### Comparing lattice parameter c, volume per atom, formation energy and density of states near the Fermi level in crystals of space group Pmc2_1 that contain silicon

This table collects calculated values for 13 crystals of space group Pmc2_1 that contain silicon. The properties shown are lattice parameter c, volume per atom, formation energy and density of states near the Fermi level, and every value comes from r2SCAN calculations in VASP 6.6.1.

| crystal | c (Å) | volume per atom (Å³) | formation energy (eV/atom) | DOS within 0.2 eV of the Fermi level (states/eV per atom) |
|---|---|---|---|---|
| VNi2Si | 4.493 | 11.663 | -0.27 | 0.70 |
| TiWSi2 | 6.061 | 14.295 | -0.36 | 0.66 |
| Ta2SiGe | 6.352 | 15.885 | -0.21 | 0.59 |
| HfWSi2 | 6.261 | 15.417 | -0.31 | 0.58 |
| TaWSi2 | 5.985 | 14.699 | -0.18 | 0.54 |
| ZrWSi2 | 6.601 | 15.680 | -0.35 | 0.54 |
| CoNiSi2 | 5.184 | 11.661 | -0.46 | 0.31 |
| Ni2SiGe | 5.232 | 12.596 | -0.36 | 0.28 |
| ZrTiSi2 | 6.796 | 16.321 | -0.86 | 0.27 |
| CoPdSi2 | 5.333 | 13.024 | -0.48 | 0.27 |
| NiPdSi2 | 5.362 | 13.337 | -0.48 | 0.27 |
| Pt2SiGe | 5.703 | 15.794 | -0.57 | 0.22 |
| CoPtSi2 | 5.273 | 13.194 | -0.60 | 0.20 |

The crystal with the highest density of states near the Fermi level is VNi2Si (0.70 states/eV per atom), and the one with the lowest density of states near the Fermi level is CoPtSi2 (0.20 states/eV per atom). In this table, a higher formation energy mostly comes with a higher density of states near the Fermi level. We should read this as a tendency, since not every pair of crystals follows it. TaWSi2 does not follow this pattern. Its formation energy of -0.18 eV/atom is higher than the -0.36 eV/atom of TiWSi2, yet its density of states near the Fermi level, 0.54 states/eV per atom, is lower than that of TiWSi2 (0.66 states/eV per atom). Taking the mean density of states near the Fermi level over the 4 crystals that contain tungsten gives 0.58 states/eV per atom. For the remaining crystals, the mean is 0.35 states/eV per atom.